Status of the density, minimum direct gap and volume per atom calculations for crystals that contain barium

In this round I calculated density, minimum direct gap and volume per atom for 9 crystals that contain barium using CP2K with PBEsol, and I list the values here. Mean atomic masses follow from the formulas alone. They are not output of the calculations.

| crystal | structure | density (g/cm³) | minimum direct gap (eV) | mean atomic mass (u) | volume per atom (Å³) |
|---|---|---|---|---|---|
| BaBPF10 | P-62m | 3.1 | 7.19 | 28.39 | 15.3 |
| BaAl2SnO6 | R32 | 6.0 | 0.18 | 40.60 | 11.3 |
| BaSrTi2O6 | Pmm2 | 5.6 | 2.17 | 41.67 | 12.4 |
| BaZnSO | Cmcm | 5.3 | 2.17 | 62.69 | 19.5 |
| BaS2 | I4/mmm | 3.9 | 1.40 | 67.15 | 28.5 |
| BaMg2As2 | P-3m1 | 4.1 | 1.20 | 67.16 | 27.3 |
| BaPbO3 | Imma | 7.9 | 0.36 | 78.51 | 16.5 |
| Ba2BrN | R-3m | 5.2 | 1.20 | 92.14 | 29.3 |
| Ba2CdHgTe4 | Pmn2_1 | 6.2 | 0.88 | 137.26 | 36.9 |

The density ranges from 3.1 g/cm³ for BaBPF10 to 7.9 g/cm³ for BaPbO3. I see a general tendency for a higher density to go with a smaller minimum direct gap. The trend does not hold for BaSrTi2O6 and BaMg2As2. Although the density of BaSrTi2O6 is higher (5.6 g/cm³ compared with 4.1 g/cm³), its minimum direct gap of 2.17 eV is larger than the 1.20 eV of BaMg2As2. The 4 crystals that contain oxygen have a mean density of 6.2 g/cm³, while the others average 4.5 g/cm³.